For 9 crystals that contain nitrogen we have calculated the band gaps with LDA, and the runs were done in GPAW 26.7.0. The results are tabulated below. The geometries used here come from an earlier relaxation with r2SCAN+rVV10. The mean atomic mass is not a calculated result. It follows directly from the formula.

| crystal | structure | band gap (eV) | mean atomic mass (u) |
|---|---|---|---|
| AlB2N3 | C2/m | 2.9 | 15.10 |
| AlBSbN | P3m1 | 0.0 | 43.39 |
| InBPN | P3m1 | 0.0 | 42.65 |
| GaBN2 | P-6m2 | 1.4 | 27.14 |
| InBN2 | P-6m2 | 0.0 | 38.41 |
| InB2N3 | Fmm2 | 1.9 | 29.74 |
| InBN2 | Pmm2 | 0.3 | 38.41 |
| Ga3B3AsN5 | P3m1 | 0.0 | 32.21 |
| AlBN2 | P-6m2 | 2.3 | 16.45 |

By and large, the band gap falls as the mean atomic mass rises. Crystals whose mean atomic mass is higher tend to have a band gap that is smaller. InBN2 (Pmm2) goes against this: its mean atomic mass is higher than that of Ga3B3AsN5 (38.41 u against 32.21 u), yet its band gap is larger (0.3 eV against 0.0 eV). Averaged over the 3 crystals that contain aluminium, the band gap is 1.7 eV. For the remainder the average is 0.6 eV.

It should be kept in mind that calculations of this sort leave open whether all these crystals can be made, and that some are only hypothetical.